## Calculated formation energy and minimum direct gap for crystals of space group Fd-3m

Below you find the formation energy and minimum direct gap of 10 crystals of space group Fd-3m. None of these values were measured. They were calculated with PBE in VASP 6.6.1. The column with the mean atomic mass needs no calculation. You can get it from the formula alone.

| crystal | formation energy (eV/atom) | mean atomic mass (u) | minimum direct gap (eV) |
|---|---|---|---|
| CsAlO2 | -2.5236 | 48.0 | 4.28 |
| Ta2Ge2O7 | -2.1168 | 56.3 | 2.38 |
| Nb2Cd2O7 | -2.1405 | 47.5 | 2.33 |
| Ta2Pb2O7 | -2.2713 | 80.8 | 1.68 |
| Ta2Sn2O7 | -2.2328 | 64.7 | 1.64 |
| SnS2 | -0.3640 | 60.9 | 1.26 |
| NiO2 | -0.6943 | 30.2 | 1.16 |
| SnSe2 | -0.3299 | 92.2 | 0.50 |
| AgPO3 | -1.1410 | 37.4 | 0.42 |
| V2Pb2O7 | -1.8013 | 57.1 | 0.27 |

The formation energy and the minimum direct gap tend to move in opposite directions. Where the formation energy is higher, the minimum direct gap is usually smaller. A few crystals may not follow this. Be careful with this trend. For SnS2, the formation energy is -0.3640 eV/atom and the minimum direct gap is 1.26 eV. For V2Pb2O7, the formation energy is -1.8013 eV/atom and the minimum direct gap is 0.27 eV. Here the higher formation energy comes with a minimum direct gap that is larger. Here one element moves down its group: Ta2Ge2O7 2.38 eV, Ta2Sn2O7 1.64 eV, Ta2Pb2O7 1.68 eV. The minimum direct gap does not change in one direction only.